# Computed values: bulk modulus, mean nearest-neighbour distance, elastic constant C11 and minimum optical phonon frequency of crystals that contain sulfur

Below you will find 9 crystals that contain sulfur. Their bulk modulus, mean nearest-neighbour distance, elastic constant C11 and minimum optical phonon frequency were calculated with PET-MAD-S 1.6, and UPET 0.3.1 was the program used.

| crystal | structure | bulk modulus (GPa) | mean nearest-neighbour distance (Å) | C11 (GPa) | min. optical phonon at Γ (cm⁻¹) |
|---|---|---|---|---|---|
| Cd2PbSe2S | P-3m1 | 62.8 | 2.8453 | 94 | 53 |
| CaGe3Se2S2 | P4/mmm | 63.2 | 2.8127 | 158 | -157 |
| SrMgS2 | R-3m | 62.7 | 2.7550 | 107 | 136 |
| Hg5Se4S | R3m | 47.2 | 2.6497 | 69 | 17 |
| TiTl2As2S6 | P-3 | 31.3 | 2.4430 | 82 | 36 |
| Zn4TeSe2S | P3m1 | 59.3 | 2.4358 | 98 | 43 |
| Zn2TeS | P3m1 | 58.1 | 2.4186 | 96 | 57 |
| Zn3Cd2SeS4 | I-4m2 | 65.6 | 2.4173 | 105 | 30 |
| CdCu3S4 | P3m1 | 78.7 | 2.2811 | 102 | 36 |

The highest minimum optical phonon frequency belongs to SrMgS2, at 136 cm⁻¹. At the other end sits CaGe3Se2S2, whose minimum optical phonon frequency of -157 cm⁻¹ is the lowest in the table. Next, look at bulk modulus against minimum optical phonon frequency. Here the values do not follow any clear pattern. Compare CaGe3Se2S2 and SrMgS2: their bulk modulus is nearly the same (63.2 GPa and 62.7 GPa), but their minimum optical phonon frequency differs clearly (-157 cm⁻¹ and 136 cm⁻¹). Splitting the table into two groups helps. Those that contain selenium, 5 crystals in all, average -3 cm⁻¹ in minimum optical phonon frequency, compared with 66 cm⁻¹ for the rest. Whenever a phonon frequency in the table is negative, read it as an imaginary frequency. This means that the structure, as given, is not stable.